On the phonon-limited resistivity at 300 K and basal-plane Drude plasma energy of crystals that contain nickel

The table that follows gives calculated values of phonon-limited resistivity at 300 K and basal-plane Drude plasma energy for 8 crystals that contain nickel. All calculations were run in the unnamed code with PBEsol.

| crystal | resistivity from phonons at 300 K (μΩ cm) | basal-plane Drude plasma energy (eV) |
|---|---|---|
| Al3Ni2Pt (P4/mmm) | 11.49 | 6.7 |
| NiRhRu2 (P3m1) | 12.02 | 6.7 |
| NbNiGe (P6_3mc) | 56.44 | 1.5 |
| LaNi2B2C (I4/mmm) | 14.78 | 5.0 |
| CaNi2P2 (I4/mmm) | 12.36 | 4.3 |
| NiAgSn2 (P-3m1) | 8.94 | 7.1 |
| NiPdSi4 (P4/mmm) | 19.17 | 5.3 |
| Al3Ni2Ag (P4/mmm) | 7.07 | 7.0 |

The highest basal-plane Drude plasma energy in the table, 7.1 eV, belongs to NiAgSn2, whereas NbNiGe has the lowest, 1.5 eV. Crystals with a higher phonon-limited resistivity at 300 K tend to have a lower basal-plane Drude plasma energy. Counter to this trend, the phonon-limited resistivity at 300 K of NiPdSi4 (19.17 μΩ cm) is higher than that of CaNi2P2 (12.36 μΩ cm), and yet the basal-plane Drude plasma energy of NiPdSi4 (5.3 eV) is higher than that of CaNi2P2 (4.3 eV).